Calculated work function and surface energy for films with (010) faces

Here we collect 18 films with (010) faces. For each, the work function and surface energy were calculated with r2SCAN+rVV10, using the unnamed code.

| crystal | crystal structure | film | work function (eV) | surface energy (J/m²) |
|---|---|---|---|---|
| GaNiPdAs(010) | Pmn2_1 | 16.9 Å | 5.0 | 1.6 |
| HfSnO4(010) | Cmmm | 3.5 Å | 5.9 | 2.4 |
| MgZn2CdO4(010) | Amm2 | 12.0 Å | 5.5 | 2.8 |
| NiSn(010) | Pnma | 9.5 Å | 4.7 | 1.6 |
| VCoCu(010) | Imm2 | 14.0 Å | 4.6 | 3.4 |
| NbWMo2(010) | Cmm2 | 9.1 Å | 4.7 | 3.3 |
| LiGaCo2O4(010) | C2/m | 4.2 Å | 4.3 | 1.9 |
| TiSi(010) | Cmmm | 8.4 Å | 3.6 | 1.4 |
| FeAsSe(010) | P2_1/c | 8.7 Å | 4.8 | 1.4 |
| AuPdSn8(010) | C222 | 11.5 Å | 4.2 | 0.6 |
| Al6CoNi3Ru2(010) | Cmmm | 6.2 Å | 5.0 | 2.3 |
| InMoO4(010) | Cmmm | 10.2 Å | 4.8 | 1.0 |
| NiSb2(010) | Pnnm | 9.4 Å | 4.7 | 1.0 |
| Th2SiGe(010) | Pmc2_1 | 17.6 Å | 3.4 | 1.7 |
| NiPdSiGe(010) | P2_1/m | 6.9 Å | 4.7 | 1.8 |
| Ni2SiGe(010) | Pmc2_1 | 16.9 Å | 4.4 | 2.5 |
| ZrHfTiN3(010) | Imm2 | 9.0 Å | 2.3 | 1.9 |
| In2AuSb3(010) | Imm2 | 14.0 Å | 4.8 | 0.5 |

We find no clear connection between the work function and the surface energy in these crystals. HfSnO4(010) has the largest work function of the table, 5.9 eV. At the other end is ZrHfTiN3(010), with 2.3 eV.